The table lists the minimum direct gaps of 8 crystals of two elements, calculated with PBE+D3 in VASP. The geometries used here come from earlier relaxations with PBE+D3(BJ). Mean atomic masses need no calculation of the kind above. They are read off the chemical formula.

```
crystal,mean atomic mass (u),minimum direct gap (eV)
GeO2 (rutile),34.88,1.4
Bi2Te3 (R-3m),160.15,0.2
AlCl3 (C2/m),33.33,5.2
InSe (C2/m),96.90,1.0
InSe (R3m),96.90,0.3
GaSe (P6_3mc),74.35,0.8
InSe (P6_3/mmc),96.90,0.3
GeO2 (P-3m1),34.88,3.1
```

There is a tendency for the mean atomic mass to be lower when the minimum direct gap is larger. InSe (C2/m) and GaSe go against this tendency. InSe (C2/m) has the larger minimum direct gap (1.0 eV against 0.8 eV), yet its mean atomic mass is higher: 96.90 u against 74.35 u.

AlCl3 has the largest minimum direct gap in the table, 5.2 eV, and Bi2Te3 has the smallest minimum direct gap, 0.2 eV. The mean minimum direct gap is 0.6 eV among the 4 crystals that contain selenium and 2.5 eV among the rest.